Each row of the table belongs to one of 8 films with (10-10) faces that contain sulfur and gives surface energy and mean nearest-neighbour distance, calculated with PET-OMat-S in UPET.

| crystal | crystal structure | film | surface energy (J/m²) | mean nearest-neighbour distance (Å) |
|---|---|---|---|---|
| ZnHgS2(10-10) | P6_3mc | 6.8 Å | 0.2 | 2.3466 |
| Al2S3(10-10) | R-3c | 7.0 Å | 0.3 | 2.2599 |
| ZnS(10-10) | wurtzite | 10.0 Å | 0.4 | 2.2976 |
| CdZnS2(10-10) | P6_3mc | 6.9 Å | 0.4 | 2.3411 |
| TiFeS2(10-10) | P-3m1 | 11.6 Å | 0.5 | 2.3500 |
| TiCrS2(10-10) | P-3m1 | 11.7 Å | 0.6 | 2.4178 |
| Mg2SnS3(10-10) | P-3m1 | 9.8 Å | 0.6 | 2.4985 |
| NbS(10-10) | NiAs type | 16.9 Å | 0.8 | 2.4955 |

- On the whole, the crystals with a larger mean nearest-neighbour distance are also those with a higher surface energy, with some exceptions.
- ZnHgS2(10-10) runs against this: its mean nearest-neighbour distance is larger than that of ZnS(10-10) (2.3466 Å against 2.2976 Å), yet its surface energy, 0.2 J/m², is lower than the 0.4 J/m² of ZnS(10-10).
- With a mean nearest-neighbour distance of 2.3466 Å and 2.3500 Å, ZnHgS2(10-10) and TiFeS2(10-10) are close, but their surface energy differs clearly, 0.2 J/m² against 0.5 J/m².
- Looking at the surface energy alone, the range runs from 0.2 J/m² for ZnHgS2(10-10) to 0.8 J/m² for NbS(10-10).